The 10 crystals that contain zirconium in the following table are characterised by their Young's modulus, formation energy and bulk modulus, each value being the result of a calculation with PET-OMat-S in UPET.

```
crystal              Young's modulus (GPa)  formation energy (eV/atom)  bulk modulus (GPa)
Zr3HfN4 (P-6m2)                        350                      -1.772                 234
ZrCo6Si5Ge (P6mm)                      300                      -0.563                 194
ZrTi2WSi4 (Pm)                         234                      -0.595                 160
Zr3Co3SiGe2 (P-62m)                    196                      -0.714                 157
ZrHf3Ti4Si8 (Pm)                       224                      -0.793                 146
ZrTi6PtSi8 (Pm)                        169                      -0.691                 138
Zr3TiCo4Sb4 (P-43m)                    195                      -0.723                 133
ZrHfSi3 (Cc)                           146                      -0.574                 132
Zr5HfN8 (I-4)                           65                      -1.483                 123
ZrAl2Sn (Pmm2)                         108                      -0.177                  79
```

Of the crystals listed, ZrAl2Sn has the highest formation energy, -0.177 eV/atom, and Zr3HfN4 the lowest, at -1.772 eV/atom. No clear connection between the formation energy and the bulk modulus can be made out in this table.